Point defects in crystals that contain selenium: calculated change in volume per atom and distance to the site's neighbours

Here we compare 14 point defects in crystals that contain selenium in terms of their change in volume per atom and distance to the site's neighbours. The values were computed with WC, using SIESTA 5.4.2.

| crystal | crystal structure | defect | change in volume (%) | mean distance to neighbours (Å) |
|---|---|---|---|---|
| ZnCd4Se5 | I-4m2 | 20% P | -2.890 | 2.5308 |
| Sn4Se3S5 | R3m | 12.5% Ga | -2.348 | 2.5572 |
| ZnCd4Se2S3 | R3m | 25% Al | -2.346 | 2.4044 |
| Zn4Cd2SeS5 | P3m1 | Cu-doped, cell of 36 atoms | -2.033 | 2.3455 |
| Bi2SeO2 | I4/mmm | 10% In | -1.288 | 2.2542 |
| ZnCd2HgSe3S | Pm | As-doped, cell of 32 atoms | -0.579 | 2.5189 |
| ZnHgSeS | Cm | 12.5% Au, −3% biaxial strain in the (10-10) plane | 0.673 | 2.5598 |
| Zn5TeSe2S2 | I-4m2 | 10% Al | 1.113 | 2.3391 |
| Zn8SeS7 | P3m1 | 4.76% Cl | 1.639 | 2.5126 |
| VAg3Se3S | R3m | Cl-doped, cell of 32 atoms | 2.051 | 2.6312 |
| GaInCu2Se4 | I-4 | Pb-doped, cell of 32 atoms | 2.647 | 2.8081 |
| Ba2CuSeO2 | P4/mmm | Cl-doped, cell of 24 atoms | 3.526 | 2.2148 |
| ZnCu2GeSe2S2 | Pmn2_1 | 12.5% I | 3.705 | 2.6997 |
| Zn4SeS3 | Pm | 25% Ga | 5.307 | 2.4957 |

No clear connection between the distance to the site's neighbours and the change in volume per atom emerges from these data. With a distance to the site's neighbours of 2.5189 Å for As-doped ZnCd2HgSe3S and 2.4957 Å for Zn4SeS3 with 25% Ga, the two crystals are close in this respect, but their change in volume per atom values of -0.579 % and 5.307 % are clearly apart.